Computed defect formation energy and outward shift of the neighbours of selected carbon vacancies

This section collects defect formation energy and outward shift of the neighbours for 16 carbon vacancies. All values are my own PBEsol results from VASP.

```
crystal     crystal structure                                               defect  defect formation energy (eV)  mean outward shift of neighbours (Å)
Ti2CN                    R-3m                          C vacancy, cell of 27 atoms                          0.79                                 0.105
WMoC2                    Pmm2   C vacancy (next to 4 Mo and 2 W), cell of 31 atoms                          2.51                                 0.017
Zr2TaC               P6_3/mmc                          C vacancy, cell of 31 atoms                          2.02                                 0.051
Si2GeC                     Pm  C vacancy (next to 3 Ge and 1 Si), cell of 31 atoms                         −0.14                                −0.207
Ta4NbC5                  R-3m            C vacancy (site 1 of 3), cell of 39 atoms                          0.50                                 0.045
Si5GeC6                  P3m1            C vacancy (site 1 of 6), cell of 47 atoms                          2.30                                 0.000
TaC                    P6_3mc            C vacancy (site 2 of 2), cell of 31 atoms                          1.43                                −0.212
TiSi3C4                  P3m1            C vacancy (site 3 of 4), cell of 31 atoms                          3.28                                 0.055
SiC                      P3m1            C vacancy (site 1 of 5), cell of 39 atoms                          3.49                                 0.029
Ti2Ta2C3                  R3m            C vacancy (site 3 of 3), cell of 27 atoms                          0.73                                 0.022
TaMoCN                  P-6m2                          C vacancy, cell of 31 atoms                          1.49                                 0.065
TaMo2Si2C5               P3m1            C vacancy (site 2 of 5), cell of 39 atoms                          0.35                                −0.042
Ca2Y2As2C               P-6m2                          C vacancy, cell of 27 atoms                          0.24                                 0.135
TiSiC2                   P3m1  C vacancy (next to 3 Si and 1 Ti), cell of 35 atoms                          2.43                                −0.055
GeSiC2                  P-4m2           C vacancy (next to 4 Si), cell of 31 atoms                          4.16                                −0.026
Si7C                    P-4m2                          C vacancy, cell of 31 atoms                          0.45                                −0.002
```

At the top end of outward shift of the neighbours is the C vacancy in Ca2Y2As2C with 0.135 Å. At the bottom end is the C vacancy in TaC with −0.212 Å. There is no evident tendency linking outward shift of the neighbours and defect formation energy among these entries. Averaged over the 3 crystals that contain germanium, the outward shift of the neighbours is −0.078 Å. For the rest it is 0.016 Å. The defects are neutral, and their energies are for atoms exchanged with the pure elements.